What follows are the calculated elastic constant C33, mean nearest-neighbour distance and elastic constant C13 of 7 crystals that contain oxygen. The method was MACE-MPA-0, and the program was MACE.

| crystal | structure | C33 (GPa) | mean nearest-neighbour distance (Å) | C13 (GPa) |
|---|---|---|---|---|
| CsLiBi2O6 | R3 | 105 | 2.2055 | 21.06 |
| NiSnBi2O6 | R3 | 138 | 2.1199 | 51.11 |
| Ti2NbO6 | P-3m1 | 250 | 2.0926 | 203.29 |
| YGaO3 | R32 | 212 | 2.0902 | 112.15 |
| La2AlFeO6 | R-3 | 294 | 2.0362 | 93.70 |
| BaTiAl2O6 | P4/mmm | 292 | 2.0013 | 96.03 |
| Zn4CuO5 | R3m | 200 | 1.9941 | 85.83 |

At the top of the elastic constant C33 scale sits La2AlFeO6, with 294 GPa. At the bottom sits CsLiBi2O6, with 105 GPa. Look down the table, and a pattern appears. A higher elastic constant C33 generally goes with a higher elastic constant C13. La2AlFeO6 and Ti2NbO6 break the pattern. The elastic constant C33 of La2AlFeO6, 294 GPa, is higher than the 250 GPa of Ti2NbO6. Even so, its elastic constant C13 is lower: 93.70 GPa against 203.29 GPa.